## Volume per atom and minimum direct gap computed for a set of crystals that contain tungsten

For 16 crystals that contain tungsten, the volume per atom and minimum direct gap were calculated with vdW-DF-cx in SIESTA and are given in the table.

```
crystal   structure  volume per atom (Å³)  minimum direct gap (eV)
Li2HfWO6         R3                 10.77                      3.1
Sr2CaWO6      Fm-3m                 14.02                      2.8
WS2        P6_3/mmc                 17.66                      1.9
WSeS         P6_3mc                 19.15                      1.7
WSiO5          I4mm                 14.97                      1.7
WSe2            R3m                 20.45                      1.7
WO3       ReO3 type                 13.91                      1.6
WMoS4         P-3m1                 17.71                      1.5
W3MoS8        P-6m2                 17.65                      1.5
WTeS            R3m                 21.25                      1.5
HfWO5          I4mm                 19.20                      1.4
WMoSe4        P-6m2                 20.70                      1.3
WO3          P6/mmm                 15.17                      1.3
W4Te3S5          Pm                 20.55                      1.2
WTe2       P6_3/mmc                 25.40                      1.0
WMoTeSe3       P3m1                 21.47                      0.9
```

WTe2 has the largest volume per atom in the set, 25.40 Å³, while Li2HfWO6 has the smallest volume per atom, 10.77 Å³. A larger volume per atom mostly goes with a smaller minimum direct gap in this table. The tendency does not hold for WSe2 and WO3 (P6/mmm). Although WSe2 has a larger volume per atom, 20.45 Å³ against 15.17 Å³, its minimum direct gap of 1.7 eV is larger than the 1.3 eV of WO3 (P6/mmm). A similar exception appears for WS2 relative to WO3 (ReO3 type). Its volume per atom is larger (17.66 Å³ against 13.91 Å³), while its minimum direct gap is larger (1.9 eV against 1.6 eV). For the 6 crystals that contain oxygen, the mean volume per atom is 14.67 Å³, against 20.20 Å³ for the rest.